### Density and mean nearest-neighbour distance across crystals of space group Pm that contain selenium

For 7 crystals of space group Pm that contain selenium, the density and mean nearest-neighbour distance were calculated with rev-vdW-DF2. The calculations were run in VASP 6.6.1, and the results are collected in the table below.

| crystal | density (g/cm³) | mean nearest-neighbour distance (Å) |
|---|---|---|
| Ge4TeSe3 | 5.50 | 2.606 |
| Fe6Se5S | 5.92 | 2.249 |
| Mo4TeSe3S4 | 6.15 | 2.469 |
| Mo4Te5SeS2 | 7.05 | 2.558 |
| Sn2Pb2Te3Se | 7.19 | 2.958 |
| V3WTe7Se | 7.58 | 2.666 |
| V2W2Te7Se | 8.25 | 2.667 |

The mean nearest-neighbour distance ranges from 2.249 Å for Fe6Se5S to 2.958 Å for Sn2Pb2Te3Se. In general, the mean nearest-neighbour distance rises with the density, though not in every case. The tendency does not hold for Mo4TeSe3S4 and Ge4TeSe3. Of the two, Mo4TeSe3S4 has the higher density, at 6.15 g/cm³ compared with 5.50 g/cm³. Its mean nearest-neighbour distance, however, is smaller: 2.469 Å compared with 2.606 Å.